# Minimum optical phonon frequencies for a set of crystals that contain indium

Calculated minimum optical phonon frequencies are given for 6 crystals that contain indium. The calculations used PBEsol and were run in Quantum ESPRESSO 7.5. Unlike the other columns, the mean atomic mass is obtained from the formula and not computed.

```json
[
  {"crystal": "LiZnInS2", "structure": "I-4m2", "min. optical phonon at Γ (cm⁻¹)": -28.6, "mean atomic mass (u)": 50.3},
  {"crystal": "GaIn4As4P", "structure": "I-4m2", "min. optical phonon at Γ (cm⁻¹)": 43.1, "mean atomic mass (u)": 86.0},
  {"crystal": "InAgO2", "structure": "P6_3/mmc", "min. optical phonon at Γ (cm⁻¹)": 27.2, "mean atomic mass (u)": 63.7},
  {"crystal": "InAg", "structure": "P6/mmm", "min. optical phonon at Γ (cm⁻¹)": 41.0, "mean atomic mass (u)": 111.3},
  {"crystal": "GaIn2N3", "structure": "I4/mmm", "min. optical phonon at Γ (cm⁻¹)": -170.7, "mean atomic mass (u)": 56.9},
  {"crystal": "Na3InF6", "structure": "Fm-3m", "min. optical phonon at Γ (cm⁻¹)": -131.9, "mean atomic mass (u)": 29.8}
]
```

Crystals with a higher minimum optical phonon frequency tend to have a higher mean atomic mass as well, though not in every case. The tendency does not hold for LiZnInS2 compared with GaIn2N3. With a higher minimum optical phonon frequency (-28.6 cm⁻¹, against -170.7 cm⁻¹ for GaIn2N3), LiZnInS2 has a lower mean atomic mass, 50.3 u against 56.9 u. Where the table lists a negative phonon frequency, that frequency is imaginary, and the corresponding structure is not stable in this form.